This page gathers bulk modulus, density and Young's modulus for 8 crystals that contain nickel. None of these numbers are measured. They come from PET-OMat-S calculations run in UPET.

| crystal | structure | bulk modulus (GPa) | density (g/cm³) | Young's modulus (GPa) |
|---|---|---|---|---|
| Fe2Co2Ni2PdPt | Pmmm | 180.95 | 10.902 | 230 |
| Mn4FeCo4Ni4Cu3 | I4mm | 166.60 | 8.395 | 154 |
| Mn3Co2Ni | Cmmm | 160.91 | 7.922 | 208 |
| YNiIr | Imma | 152.66 | 11.264 | 163 |
| Ti2Ni2SiSn | Pmn2_1 | 138.17 | 6.626 | 143 |
| AlNi2As | Pmn2_1 | 129.42 | 6.782 | 112 |
| CrNiAs | Pmm2 | 96.34 | 7.594 | 59 |
| TiNiF6 | Fm-3m | 89.02 | 3.092 | 100 |

If you compare pairs of crystals, the one with the higher density mostly also has the higher bulk modulus. Compare YNiIr with Mn4FeCo4Ni4Cu3: YNiIr has a higher density (11.264 g/cm³ versus 8.395 g/cm³), and still its bulk modulus of 152.66 GPa is lower than the 166.60 GPa of Mn4FeCo4Ni4Cu3. A further counterexample: CrNiAs has a higher density than Ti2Ni2SiSn (7.594 g/cm³ and 6.626 g/cm³), yet the bulk modulus of CrNiAs is lower, at 96.34 GPa against 138.17 GPa for Ti2Ni2SiSn. The highest density in the table belongs to YNiIr (11.264 g/cm³). The lowest density belongs to TiNiF6 (3.092 g/cm³).